For 16 crystals of space group P3m1 that contain oxygen, shear modulus, Debye temperature, elastic constant C11 and minimum optical phonon frequency were calculated with SevenNet-l3i5, using SevenNet. The table gives the results.

<table>
<tr><th>crystal</th><th>shear modulus (GPa)</th><th>elastic Debye temperature (K)</th><th>C11 (GPa)</th><th>min. optical phonon at Γ (cm⁻¹)</th></tr>
<tr><td>LuScAl2O6</td><td>48</td><td>441.72</td><td>292</td><td>43</td></tr>
<tr><td>LuYO3</td><td>35</td><td>302.65</td><td>251</td><td>112</td></tr>
<tr><td>Ga2CO</td><td>54</td><td>447.65</td><td>240</td><td>110</td></tr>
<tr><td>ScInO3</td><td>28</td><td>326.47</td><td>227</td><td>124</td></tr>
<tr><td>La5YO9</td><td>28</td><td>279.33</td><td>190</td><td>45</td></tr>
<tr><td>MgZnO2</td><td>43</td><td>467.57</td><td>187</td><td>129</td></tr>
<tr><td>Zn5CoO6</td><td>36</td><td>375.19</td><td>179</td><td>47</td></tr>
<tr><td>In2CO</td><td>37</td><td>314.34</td><td>173</td><td>84</td></tr>
<tr><td>Mg4TiSiO8</td><td>49</td><td>580.91</td><td>146</td><td>116</td></tr>
<tr><td>GaCuO2</td><td>22</td><td>288.54</td><td>140</td><td>54</td></tr>
<tr><td>ZnCdO2</td><td>26</td><td>286.52</td><td>138</td><td>38</td></tr>
<tr><td>Mg4SiSnO8</td><td>31</td><td>424.19</td><td>133</td><td>91</td></tr>
<tr><td>MnZnSO</td><td>18</td><td>276.01</td><td>126</td><td>78</td></tr>
<tr><td>LaLuSO2</td><td>19</td><td>215.14</td><td>114</td><td>42</td></tr>
<tr><td>Cd4SiGeO8</td><td>22</td><td>273.10</td><td>101</td><td>27</td></tr>
<tr><td>GaCuSO</td><td>18</td><td>257.36</td><td>82</td><td>54</td></tr>
</table>

Mg4TiSiO8 has the highest Debye temperature in the table, 580.91 K. LaLuSO2 has the lowest, 215.14 K. As a rule, where the Debye temperature is higher, the shear modulus is higher too. The tendency does not always hold. For Mg4SiSnO8, the Debye temperature is higher than for In2CO (424.19 K against 314.34 K), and still its shear modulus is lower (31 GPa against 37 GPa). Also against the tendency: ScInO3 has a higher Debye temperature than LuYO3 (326.47 K and 302.65 K), while its shear modulus is lower (28 GPa and 35 GPa). Of the crystals listed, 3 contain magnesium. For them the Debye temperature averages 490.89 K. The remaining crystals average 314.16 K.